Calculated gap between filled and empty levels, defect formation energy and outward shift of the neighbours for point defects in crystals that contain zinc

For 10 point defects in crystals that contain zinc, the gap between filled and empty levels, defect formation energy and outward shift of the neighbours were calculated with PBEsol using GPAW, and the results are collected in the table below.

```
crystal      crystal structure                                                       defect  gap between filled and empty levels (eV)  defect formation energy (eV)  mean outward shift of neighbours (Å)
ZnGeSeC             I2_12_12_1                           Se-on-C antisite, cell of 32 atoms                                     0.000                          -0.2                                  0.41
Cu2ZnSnS4                I-42m                                 Cu vacancy, cell of 31 atoms                                     0.000                           0.8                                 -0.07
ZnSe2                     Pa-3                                 Zn vacancy, cell of 23 atoms                                     0.000                           1.8                                 -0.03
RbZn4As3                P4/mmm            Zn-on-As antisite (4-fold site), cell of 32 atoms                                     0.000                           2.0                                  0.01
Zn3Cd3Te5Se               P3m1  Te-on-Zn antisite (next to 1 Se and 3 Te), cell of 36 atoms                                     0.297                           2.3                                  0.30
ZnAl4CdO8                   Cm                    O vacancy (site 8 of 8), cell of 27 atoms                                     2.196                           2.6                                 -0.10
ZnCdTeSe                  P3m1                                 Te vacancy, cell of 35 atoms                                     1.027                           3.0                                 -0.15
Zn4Te3Se                  Amm2                   Te vacancy (site 2 of 2), cell of 31 atoms                                     0.862                           3.0                                 -0.24
Zn2GaCuS4                I-42m                                  S vacancy, cell of 31 atoms                                     1.214                           3.2                                 -0.08
Zn2SeS                   P-4m2                                  S vacancy, cell of 31 atoms                                     1.926                           3.8                                 -0.24
```

The defect formation energy ranges from -0.2 eV for the Se-on-C antisite in ZnGeSeC up to 3.8 eV for the S vacancy in Zn2SeS. Taken as a whole, the table suggests that a higher defect formation energy usually accompanies a larger gap between filled and empty levels. One departure from the trend involves the O vacancy in ZnAl4CdO8 and the S vacancy in Zn2GaCuS4. The gap between filled and empty levels is 2.196 eV for the O vacancy in ZnAl4CdO8 and 1.214 eV for the S vacancy in Zn2GaCuS4, whereas the defect formation energy is 2.6 eV and 3.2 eV respectively, so the defect formation energy of the O vacancy in ZnAl4CdO8 is lower despite its larger gap between filled and empty levels.